Table of lattice parameter a, density of states near the Fermi level, heat capacity at 300 K and transverse speed of sound for crystals of space group I4/mmm that contain silicon

All values in the following table come from PBEsol calculations in VASP and give the lattice parameter a, density of states near the Fermi level, heat capacity at 300 K and transverse speed of sound of 15 crystals of space group I4/mmm that contain silicon.

```
crystal	a (Å)	DOS within 0.2 eV of the Fermi level (states/eV per atom)	isobaric heat capacity at 300 K (J/(K·mol of atoms))	transverse speed of sound (km/s)
LuCu2Si2	3.86	0.20	23	3.06
SrAg2Si2	4.34	0.29	24	2.79
CaRh2Si2	4.05	0.32	23	3.66
SrCu2Si2	4.14	0.32	24	3.38
LaIr2Si2	4.10	0.39	23	3.11
HfCo2Si2	3.69	0.51	22	3.56
LuRu2Si2	4.11	0.51	22	2.95
ScCo2Si2	3.73	0.51	22	4.20
LaOs2Si2	4.20	0.51	23	2.77
HfNi2Si2	3.71	0.51	22	3.12
YCo2Si2	3.83	0.56	22	4.06
YOs2Si2	4.13	0.57	23	2.90
CaNi2Si2	3.95	0.58	23	3.50
YNi2Si2	3.93	0.61	23	3.53
LaCo2Si2	3.93	0.77	23	3.45
```

Crystals with a higher transverse speed of sound mostly have a smaller lattice parameter a, although the trend is not strict. CaRh2Si2 and HfNi2Si2 break the pattern: CaRh2Si2 has the higher transverse speed of sound of the two (3.66 km/s versus 3.12 km/s), and still its lattice parameter a (4.05 Å) is larger than that of HfNi2Si2 (3.71 Å).